Computed change in volume per atom, density of states near the Fermi level and distance to the site's neighbours for point defects in crystals that contain tin

Each of the 8 point defects in crystals that contain tin below appears with its change in volume per atom, density of states near the Fermi level and distance to the site's neighbours. The values come from calculations with PBE+D3(BJ) in VASP 6.6.1.

| crystal | crystal structure | defect | change in volume (%) | DOS within 0.4 eV of the Fermi level (states/eV per atom) | mean distance to neighbours (Å) |
|---|---|---|---|---|---|
| ZrSnSe2S2 | P2/m | 12.5% P | -1.47 | 0.240 | 2.61 |
| SnO | P4/nmm | 12.5% N, +1.6% biaxial strain in the (001) plane | -0.65 | 0.141 | 2.21 |
| NbSn2S6 | P-3m1 | 12.5% In | -0.53 | 0.333 | 2.58 |
| Sn2Te2SeS | P3m1 | Cl-doped, cell of 24 atoms | -0.42 | 0.343 | 2.84 |
| HfTiSn2S8 | Cm | Sb-doped, cell of 24 atoms | 0.51 | 0.145 | 2.58 |
| NbSnSe2S2 | P3m1 | Sb-doped, cell of 24 atoms | 0.89 | 0.352 | 2.85 |
| TiNbSn2S8 | P3m1 | Bi-doped, cell of 36 atoms | 1.19 | 0.312 | 2.68 |
| ZrSnTeSe3 | P3m1 | Bi-doped, cell of 24 atoms | 1.53 | 0.256 | 2.86 |

The distance to the site's neighbours and the change in volume per atom mostly rise together in this table. Compare ZrSnSe2S2 with 12.5% P with NbSn2S6 with 12.5% In: the distance to the site's neighbours of ZrSnSe2S2 with 12.5% P, 2.61 Å, exceeds that of NbSn2S6 with 12.5% In, 2.58 Å, yet the change in volume per atom of ZrSnSe2S2 with 12.5% P, -1.47 %, is smaller than the -0.53 % of NbSn2S6 with 12.5% In. For Cl-doped Sn2Te2SeS the distance to the site's neighbours is 2.84 Å and for Bi-doped ZrSnTeSe3 it is 2.86 Å, almost the same, but the change in volume per atom reaches -0.42 % and 1.53 % respectively.